For 6 crystals of three elements, the table reports the bulk modulus and minimum optical phonon frequency. These are calculated values: VASP was used with RPBE throughout. The mean atomic mass in the table is not a result of the calculations. It follows directly from the chemical formula.

```
crystal,bulk modulus (GPa),min. optical phonon at Γ (cm⁻¹),mean atomic mass (u)
Sc2TeO2 (I4/mmm),83,36,49.90
SiGeSn2 (P3m1),46,43,84.53
Zn2TeSe (P3m1),43,51,84.33
Al3NiN (Pm-3m),137,59,30.73
Al3As2P (I-4m2),69,95,43.63
ScAlN2 (P4/mmm),202,115,24.99
```

Of all crystals in the table, ScAlN2 has the highest minimum optical phonon frequency (115 cm⁻¹) and Sc2TeO2 the lowest (36 cm⁻¹). In most cases, a crystal whose mean atomic mass is higher has a minimum optical phonon frequency that is lower, although there are exceptions. SiGeSn2 and Sc2TeO2 go against this tendency. The mean atomic mass of SiGeSn2 (84.53 u) is higher than that of Sc2TeO2 (49.90 u), yet its minimum optical phonon frequency (43 cm⁻¹) is higher than the minimum optical phonon frequency of Sc2TeO2 (36 cm⁻¹). For the 3 crystals in the table that contain aluminium, the minimum optical phonon frequency averages 90 cm⁻¹, while the remaining crystals average 43 cm⁻¹.